Density of states near the Fermi level and work function for a set of films that contain aluminium

The 11 films that contain aluminium in the table are listed with their density of states near the Fermi level and work function. These were obtained from calculations with r2SCAN in VASP 6.6.1. Before these calculations, the structures were relaxed with PBEsol.

| crystal | crystal structure | film | DOS within 0.2 eV of the Fermi level (states/eV per atom) | work function (eV) |
|---|---|---|---|---|
| SrAl2Si2(10-11) | P-3m1 | 9.7 Å | 0.04 | 3.501 |
| TiNbAlC(11-20) | P-3m1 | 4.6 Å | 0.65 | 3.734 |
| SrAl2(11-20) | P6/mmm | 11.6 Å | 0.72 | 3.791 |
| Al3Co2(100) | C2/m | 3.7 Å | 0.52 | 4.005 |
| Mg2Al3CdCu2(001) | – | 14 Å, Cd at the surface | 0.37 | 4.039 |
| AlMoSi(0001) | P3_212 | 11.0 Å | 0.58 | 4.097 |
| LiAl(110) | Fd-3m | 8.9 Å | 0.30 | 4.143 |
| Ti2Al3Co(110) | P4mm | 6.1 Å | 0.96 | 4.158 |
| Al3Ag(010) | R-3m | 5.8 Å | 0.37 | 4.250 |
| LiAl2Rh(110) | Heusler | 12.7 Å | 0.37 | 4.314 |
| AlNi(11-20) | P3m1 | 6.8 Å | 0.64 | 4.412 |

Sorting by the density of states near the Fermi level does not give any clear pattern in the work function.